For 13 films that contain silver, we calculated the mean nearest-neighbour distance and surface energy with MACE-MPA-0, using MACE. The results are collected in the table below.

| crystal | crystal structure | film | mean nearest-neighbour distance (Å) | surface energy (J/m²) |
|---|---|---|---|---|
| Ti2Ag(110) | I4/mmm | 10.4 Å | 2.7690 | 1.476 |
| NaAgO2(100) | C2/m | 11.2 Å | 2.1366 | 0.253 |
| NiCu2Ag(100) | I-4m2 | 5.5 Å | 2.5769 | 1.237 |
| AlCu2Ag2(11-20) | R3m | 7.0 Å | 2.5612 | 0.918 |
| MgAgSb(100) | P4/nmm | 11.1 Å | 2.8646 | 0.478 |
| ScAg(110) | CsCl type | 7.2 Å | 2.9395 | 1.079 |
| AgSbTeSe(11-20) | P3m1 | 6.4 Å | 2.6881 | 0.194 |
| AlCoAg(11-20) | P3m1 | 4.2 Å | 2.4399 | 1.235 |
| LaAgSO(100) | P4/nmm | 8.2 Å | 2.4020 | 0.791 |
| Zn4Ni3Ag(010) | Cmmm | 12.0 Å | 2.5270 | 1.574 |
| AgMo(010) | P2_1/m | 10.2 Å | 2.5878 | 1.577 |
| Cu3Ag(111) | Cu3Au type | 6.4 Å | 2.6093 | 0.975 |
| Ag2O3(010) | Fdd2 | 13.0 Å | 2.0191 | 0.790 |

The mean nearest-neighbour distance does not follow the surface energy in any clear way in this set. Of all entries, AgMo(010) has the highest surface energy (1.577 J/m²), while AgSbTeSe(11-20) has the lowest (0.194 J/m²). For the 3 entries that contain oxygen, the surface energy averages 0.611 J/m². The remaining entries average 1.074 J/m².